### Computed density and volume per atom for a set of crystals that contain silicon

We begin with a table of 13 crystals that contain silicon and their density and volume per atom. The values come from calculations with PBE, carried out in VASP. PBE usually gives volumes slightly larger than measured, and so densities slightly too low.

```
crystal   structure  density (g/cm³)  volume per atom (Å³)
SiO2         Cmc2_1              4.0                   8.3
ZrSiO4     I4_1/amd              4.5                  11.2
SiC        P4_2/ncm              2.7                  12.4
Si2N             P1              3.0                  13.1
Si6B            R-3              3.2                  13.4
Si5C2        P4/mmm              2.9                  13.6
Sc2SiF2       P-3m1              3.3                  15.6
Si4N         P6/mmm              2.7                  15.7
Si13C3           Cm              2.5                  16.4
LiSi2N2        Pmmm              1.7                  18.2
SiGe3    Cu3Au type              5.4                  18.9
LiHf3Si       Pm-3m              7.8                  24.2
Si2Sn5       I4/mmm              6.1                  25.1
```

Among the crystals in the table, Si2Sn5 has the largest volume per atom (25.1 Å³), and SiO2 has the smallest volume per atom (8.3 Å³). For these crystals the volume per atom does not follow the density in any clear way. Recall that density equals mean atomic mass over volume per atom. Taking the mass in u and the volume in Å³, a factor of 1.6605 turns this ratio into g/cm³.